Crystals of space group R3m: density and lattice thermal conductivity at 300 K

For 9 crystals of space group R3m, the density and lattice thermal conductivity at 300 K were calculated with r2SCAN. The calculations were run in the unnamed plane-wave code, and the results are collected in the table below.

| crystal | density (g/cm³) | lattice thermal conductivity at 300 K (W/(m K)) |
|---|---|---|
| AlN | 3.265 | 226 |
| AlGa4P5 | 3.766 | 58 |
| Al3GaSb4 | 4.515 | 40 |
| AlGa4As5 | 4.961 | 34 |
| Al2GaIn2P5 | 3.753 | 33 |
| InGaZnO4 | 6.395 | 22 |
| Al2In3As5 | 4.911 | 18 |
| In7Sb2As4P | 5.455 | 11 |
| Cd5Se4S | 5.372 | 7 |

The density ranges from 3.265 g/cm³ for AlN to 6.395 g/cm³ for InGaZnO4. The density and the lattice thermal conductivity at 300 K tend to move in opposite directions. The tendency does not hold for Al3GaSb4 and Al2GaIn2P5: Al3GaSb4 has the higher density, 4.515 g/cm³ against 3.753 g/cm³, but a higher lattice thermal conductivity at 300 K, 40 W/(m K) against 33 W/(m K). The mean density is 4.195 g/cm³ for the 6 crystals that contain aluminium. It is 5.741 g/cm³ for all other crystals in the table.